SevenNet 0.13.0 was used with SevenNet-0+D3(BJ) to calculate the density and lattice parameter a of 8 crystals of space group Pnma that contain sulfur. The table gives the results. Unlike the other columns, the mean atomic mass is fixed by the formula. It was not calculated.

| crystal | density (g/cm³) | mean atomic mass (u) | a (Å) |
|---|---|---|---|
| Bi2S3 | 7.16 | 103 | 11.067 |
| Sb2S3 | 4.96 | 68 | 11.042 |
| CS2 | 1.47 | 25 | 9.092 |
| SbSI | 5.37 | 94 | 8.440 |
| BiSI | 6.82 | 123 | 8.418 |
| SbSBr | 5.05 | 78 | 8.209 |
| SbSCl | 4.36 | 63 | 7.774 |
| BiSCl | 6.07 | 92 | 7.698 |

The lattice parameter a is largest for Bi2S3 and smallest for BiSCl. The values are 11.067 Å and 7.698 Å. Here the lattice parameter a does not follow the density in any clear pattern. The lattice parameter a rises steadily down the group: SbSCl 7.774 Å, SbSBr 8.209 Å, SbSI 8.440 Å.